In the table, 10 point defects in crystals that contain tellurium are listed together with their gap between filled and empty levels and defect formation energy, obtained from PBE calculations performed in GPAW.

```
crystal,crystal structure,defect,gap between filled and empty levels (eV),defect formation energy (eV)
WTeSe,–,"Te-on-Se antisite, sheet, cell of 36 atoms",1.36,0.6
Mg4TeSe3,R3m,"Se vacancy (site 1 of 3), −3% biaxial strain in the (0001) plane, cell of 31 atoms",1.18,4.0
ZnTe,zinc blende,"Te interstitial, cell of 33 atoms",0.90,2.5
Y2Te2S,–,"S-on-Te antisite, sheet, cell of 35 atoms",0.85,-1.3
CdHgTeSe,R3m,"Te vacancy, cell of 27 atoms",0.72,1.5
Rb2TeCl6,Fm-3m,"Te vacancy, cell of 35 atoms",0.18,6.6
WTe2,–,"W-on-Te antisite, sheet, cell of 36 atoms",0.00,4.8
SnTe,rock salt,"Cu interstitial, cell of 33 atoms",0.00,1.1
NaBiTeSe,R3m,"Na vacancy, cell of 27 atoms",0.00,2.5
ReTeS,F-43m,"Te vacancy, cell of 23 atoms",0.00,2.3
```

A mean gap between filled and empty levels of 0.81 eV is obtained for the 4 crystals that contain selenium, compared with 0.32 eV for the others. No clear relation between gap between filled and empty levels and defect formation energy is apparent in this table. All defects are taken as neutral. Their energies are given for exchange of atoms with the pure elements.